Below are density of states near the Fermi level and work function of 11 films that contain phosphorus. All values were calculated with LDA in GPAW. Structures had been relaxed with r2SCAN before these calculations.

```
crystal	crystal structure	film	DOS within 0.2 eV of the Fermi level (states/eV per atom)	work function (eV)
SrZrPI(11-20)	R3m	6.1 Å	0.71	2.87
SrSnP(110)	P4/nmm	9.2 Å	0.26	3.70
CoWP(001)	Pnma	13.4 Å	0.64	4.61
NbP(11-20)	WC type	4.9 Å	1.02	4.67
HfCu2P2(0001)	P-3m1	12.1 Å	0.17	4.75
MoP(11-20)	WC type	8.0 Å	0.96	4.78
TiMoP2(010)	Imm2	8.2 Å	0.67	4.80
TaNbAsP(010)	Imm2	6.8 Å	0.55	4.94
CoP(100)	Pnma	12.5 Å	0.57	5.34
AlP(10-10)	NiAs type	15.5 Å	0.24	5.77
Cu2PS4(101)	I-42m	13.8 Å	0.89	5.93
```

Between the density of states near the Fermi level and the work function of these crystals no clear connection appears. The highest density of states near the Fermi level belongs to NbP(11-20) (1.02 states/eV per atom), the lowest to HfCu2P2(0001) (0.17 states/eV per atom).